We calculated the net spin moment per atom, mean nearest-neighbour distance and density of 13 crystals that contain manganese with PBEsol, running the calculations in SIESTA. The table gathers the results.

| crystal | net moment per atom (μB) | mean nearest-neighbour distance (Å) | density (g/cm³) |
|---|---|---|---|
| MnO2 (rutile) | 1.0 | 1.873 | 5.2 |
| MnO2 (I4_1/amd) | 1.0 | 1.875 | 4.7 |
| MnCrN2F2 (Cmmm) | 0.8 | 1.889 | 4.3 |
| MnO2 (Fd-3m) | 1.0 | 1.902 | 4.5 |
| Mn6ZnGeC2 (P4/mmm) | 0.9 | 2.036 | 7.6 |
| Mn3AlC (Pm-3m) | 0.8 | 2.042 | 6.3 |
| MnZnO2 (I4_1/amd) | 1.2 | 2.133 | 6.2 |
| MnFeO2 (I4_1/amd) | 2.1 | 2.135 | 6.0 |
| CsMn2P2 (I4/mmm) | 0.7 | 2.517 | 5.0 |
| MnZn6 (Cmmm) | 0.4 | 2.558 | 7.5 |
| MnAlRu2 (Heusler) | 0.0 | 2.561 | 9.1 |
| Mn2Pb2AsP (P4mm) | 0.0 | 2.619 | 8.7 |
| MnZn5Te6 (P3m1) | 0.4 | 2.661 | 5.5 |

A mean net spin moment per atom of 1.3 μB for the 5 crystals that contain oxygen stands against 0.5 μB for all the others. Sort the rows by net spin moment per atom and the mean nearest-neighbour distance mostly drops as you go, so a larger net spin moment per atom usually means a smaller mean nearest-neighbour distance. Not every pair follows this rule. MnFeO2 has a larger net spin moment per atom than MnCrN2F2 (2.1 μB against 0.8 μB), yet its mean nearest-neighbour distance is larger: 2.135 Å against 1.889 Å.